Below are elastic constant C33, elastic constant C13 and lattice parameter a for 11 crystals of space group P6/mmm that contain aluminium. Every value comes from PET-MAD-S 1.6 calculations done in UPET 0.3.1.

| crystal | C33 (GPa) | C13 (GPa) | a (Å) |
|---|---|---|---|
| NbAl2 | 304.3 | 79.3 | 4.448 |
| Al3Mo4 | 449.0 | 72.6 | 4.996 |
| La2Al3Ga3Pt4 | 232.9 | 67.8 | 5.558 |
| Nb4Al3 | 337.0 | 67.5 | 5.167 |
| Sc2Nb2Al3 | 207.5 | 60.2 | 5.308 |
| Ta4Al3 | 408.1 | 60.1 | 5.087 |
| Sc2Zr2Al3 | 154.9 | 43.2 | 5.480 |
| NaZn3Al | 131.1 | 41.9 | 5.439 |
| Sc2Hf2Al3 | 137.6 | 41.6 | 5.397 |
| NaAlAg3 | 139.0 | 36.4 | 5.631 |
| CaAl2 | 42.9 | 32.1 | 4.625 |

Crystals with a higher elastic constant C33 tend to have a higher elastic constant C13 as well, though not in every case. An exception is Ta4Al3 against La2Al3Ga3Pt4. Its elastic constant C33 is higher (408.1 GPa against 232.9 GPa), yet its elastic constant C13 is lower (60.1 GPa against 67.8 GPa). At the top of the range sits Al3Mo4, with an elastic constant C33 of 449.0 GPa. CaAl2 is at the bottom with 42.9 GPa.